Calculated minimum direct gaps of crystals that contain titanium

I calculated the minimum direct gaps of 13 crystals that contain titanium with rSCAN in GPAW 26.7.0 and list the results in the table below. For the crystal structures, I relied on a prior relaxation performed with r2SCAN. The mean atomic mass in the table is not a result of the calculations but follows directly from each formula.

\begin{tabular}{lrrr}
\hline
crystal & structure & mean atomic mass (u) & minimum direct gap (eV) \\
\hline
HfTiS4 & Cmmm & 59.10 & 0.179 \\
TiSnO3 & Amm2 & 42.91 & 2.102 \\
TiZnCl6 & R-3 & 40.74 & 2.224 \\
Hf4Ti2SiGeO16 & P-4m2 & 48.60 & 4.277 \\
TiSi2O6 & C222 & 22.23 & 4.710 \\
TiO2 & fluorite & 26.62 & 2.197 \\
Ba2ZrTiS6 & Fm-3m & 60.61 & 0.245 \\
NaTi2BiO6 & P4mm & 42.37 & 2.909 \\
ZrTiPb2O6 & R3m & 64.95 & 3.097 \\
NaTi2BiO6 & P4/mmm & 42.37 & 2.736 \\
CaTiAl2O6 & R32 & 23.79 & 2.485 \\
Ba3SrTi2O8 & Amm2 & 51.67 & 2.342 \\
ZrTiPb2O6 & P4mm & 64.95 & 3.302 \\
\hline
\end{tabular}

No consistent trend links the minimum direct gap to the mean atomic mass among these crystals. In terms of minimum direct gap, TiSi2O6 (4.710 eV) and HfTiS4 (0.179 eV) mark the two ends of the set.